## Values of mean nearest-neighbour distance and density of states near the Fermi level for crystals of space group I4/mmm

Calculations with HISS in the unnamed code gave mean nearest-neighbour distance and density of states near the Fermi level for 11 crystals of space group I4/mmm. The table collects the results. The mean atomic mass is taken from the formula, not from the calculations.

| crystal | mean nearest-neighbour distance (Å) | mean atomic mass (u) | DOS within 0.2 eV of the Fermi level (states/eV per atom) |
|---|---|---|---|
| PdPt2 | 2.75 | 165.53 | 1.07 |
| AuPt2 | 2.78 | 195.71 | 0.74 |
| ZrPt8 | 2.78 | 183.54 | 0.67 |
| CuPt2 | 2.66 | 151.24 | 0.59 |
| AgPt2 | 2.74 | 166.01 | 0.57 |
| LiPt8 | 2.68 | 174.18 | 0.54 |
| Pt3W | 2.73 | 192.27 | 0.45 |
| VW2 | 2.66 | 139.54 | 0.41 |
| Nb2VCN2 | 2.07 | 46.13 | 0.30 |
| Sc2Ga4FeGe2 | 2.55 | 63.32 | 0.29 |
| NbGe2 | 2.75 | 79.39 | 0.23 |

A higher density of states near the Fermi level mostly goes with a higher mean atomic mass. This is a tendency, not a strict rule. Compare PdPt2 with Pt3W. The density of states near the Fermi level of PdPt2 is higher: 1.07 states/eV per atom against 0.45 states/eV per atom. The mean atomic mass of PdPt2 is lower: 165.53 u against 192.27 u. The tendency also fails for CuPt2 and LiPt8. CuPt2 has the higher density of states near the Fermi level, with 0.59 states/eV per atom compared with 0.54 states/eV per atom. Its mean atomic mass of 151.24 u is nonetheless lower than the value of 174.18 u for LiPt8. Averaged over the 7 crystals that contain platinum, the density of states near the Fermi level is 0.66 states/eV per atom. Averaged over the others, it is 0.31 states/eV per atom.